Crystals that contain oxygen and their calculated static permittivity, minimum direct gap and refractive index

Each of the 11 crystals that contain oxygen in the table was calculated with PBEsol using VASP, and the columns give their static permittivity, minimum direct gap and refractive index.

| crystal | structure | static relative permittivity | minimum direct gap (eV) | long-wavelength refractive index |
|---|---|---|---|---|
| SiO2 | Fd-3m | 3.80 | 5.48 | 1.4 |
| ScAsO4 | I-4 | 4.75 | 4.66 | 1.6 |
| SiP2O7 | P6_3/m | 5.97 | 6.00 | 1.6 |
| KPH2SeO3 | Cm | 6.87 | 3.93 | 1.7 |
| MgSc2O4 | spinel | 15.24 | 3.83 | 2.0 |
| SiGe2SnO8 | Pm | 13.19 | 1.71 | 2.1 |
| ZnGeO3 | C2/m | 12.61 | 1.58 | 2.1 |
| Ga3InO6 | R3 | 14.97 | 2.25 | 2.1 |
| NaAgO | I4/mmm | 6.70 | 1.43 | 2.2 |
| TiZnO3 | R3c | 36.87 | 2.87 | 2.5 |
| TaNbBi2O8 | P2 | 43.14 | 2.37 | 2.6 |

On the whole, the static permittivity is higher where the refractive index is higher. NaAgO and MgSc2O4 go against this trend. NaAgO has the higher refractive index of the two (2.2 against 2.0), yet its static permittivity, 6.70, is lower than that of MgSc2O4, 15.24.